Listed are 7 crystals of space group Cmmm with their formation energy, density, Fermi velocity and density of states near the Fermi level, all calculated with PBE as implemented in CP2K.

| crystal | formation energy (eV/atom) | density (g/cm³) | mean Fermi velocity (×10⁵ m/s) | DOS within 0.2 eV of the Fermi level (states/eV per atom) |
|---|---|---|---|---|
| ZrSi | −0.57 | 5.4 | 4.37 | 0.469 |
| Cr3Ge | 0.27 | 7.6 | 3.05 | 0.911 |
| TiTa | 0.07 | 10.7 | 3.46 | 1.825 |
| Ti2SiO | −1.21 | 4.1 | 3.35 | 0.381 |
| HfV3 | 0.18 | 8.8 | 2.51 | 1.623 |
| Ti2SnO | −1.16 | 5.9 | 3.66 | 0.430 |
| MgCu3 | −0.01 | 6.5 | 9.29 | 0.305 |

As a rule, though not strictly, formation energies and densities rise together in this table. Compare Cr3Ge with TiTa: the formation energy is 0.27 eV/atom against 0.07 eV/atom, while the density is 7.6 g/cm³ against 10.7 g/cm³, so the density of Cr3Ge is lower despite its higher formation energy.